Below are PBE+D3 values of minimum direct gap, elastic constant C44 and elastic constant C13 for 10 crystals that contain selenium, obtained with CP2K.

```
crystal              minimum direct gap (eV)  C44 (GPa)  C13 (GPa)
Ga2SeS (P-6m2)                          0.90       12.4       10.0
Ga2TeSe (R3m)                           0.43       11.5       11.4
Sn4SeS7 (P3m1)                          1.24        9.8       13.5
In2SeS (P-3m1)                          0.43        9.6       15.3
HgPbSe2 (R3m)                           0.76        0.9       15.6
Li4PbSe2I2 (P4/mmm)                     0.76        8.6       17.2
InSe (P6_3/mmc)                         0.27       17.8       23.1
ZnCdSe2 (P3m1)                          0.68       15.5       36.8
LiIn2AgSe4 (I-4)                        0.78       19.6       37.8
AuSbSeS (R3m)                           1.44        0.9       53.4
```

The elastic constant C13 is highest for AuSbSeS, at 53.4 GPa, and lowest for Ga2SeS, at 10.0 GPa. No clear trend links the elastic constant C13 to the minimum direct gap for these crystals. Such calculations do not show whether all of these crystals can be made, and some exist only on paper.